Crystals that contain aluminium and their calculated Fermi velocity and density of states near the Fermi level

Calculations with rSCAN in VASP have given us the Fermi velocity and density of states near the Fermi level of 15 crystals that contain aluminium, which are set out in the table below. Structural relaxation had already been carried out with PBEsol before these values were calculated. Unlike the other columns, the mean atomic mass was not calculated but taken from the formula of each crystal.

```
crystal      structure  mean Fermi velocity (×10⁵ m/s)  DOS within 0.2 eV of the Fermi level (states/eV per atom)  mean atomic mass (u)
TiAl3           P4/mmm                             4.1                                                      0.693                 32.20
Al3Ni             R-3m                             7.3                                                      0.280                 34.91
Al3Cu           P4/mmm                            10.8                                                      0.279                 36.12
AlCo         CsCl type                             3.3                                                      0.360                 42.96
Al2Mo        CdI2 type                             4.4                                                      0.542                 49.97
Al2NiRu         P4/mmm                             5.6                                                      0.329                 53.43
AlHgO2            R-3m                             3.8                                                      0.345                 64.89
AlGaCoPd          P4mm                             6.8                                                      0.311                 65.51
AlAg              R-3m                            10.6                                                      0.296                 67.43
AlSb         NiAs type                             8.4                                                      0.316                 74.37
Al2CoIr         P4/mmm                             6.6                                                      0.201                 76.28
AlCuAg2         P4/mmm                            11.6                                                      0.269                 76.57
Al2Pt     antifluorite                            10.4                                                      0.374                 83.01
Ta2AlGa           Pmmm                             6.2                                                      0.349                114.65
AlCoPt2            R3m                             4.9                                                      0.531                119.02
```

The highest density of states near the Fermi level in the table belongs to TiAl3 (0.693 states/eV per atom), and the lowest to Al2CoIr (0.201 states/eV per atom). On the whole, crystals with a higher density of states near the Fermi level tend to have a lower Fermi velocity, although the trend is not without exceptions. Against this trend, AlAg combines a higher density of states near the Fermi level than Al2CoIr (0.296 states/eV per atom versus 0.201 states/eV per atom) with a Fermi velocity that is higher (10.6 ×10⁵ m/s versus 6.6 ×10⁵ m/s). With a density of states near the Fermi level of 0.374 states/eV per atom against 0.329 states/eV per atom for Al2NiRu, Al2Pt too has the higher density of states near the Fermi level of its pair, and yet its Fermi velocity, at 10.4 ×10⁵ m/s, is higher than the 5.6 ×10⁵ m/s found for Al2NiRu.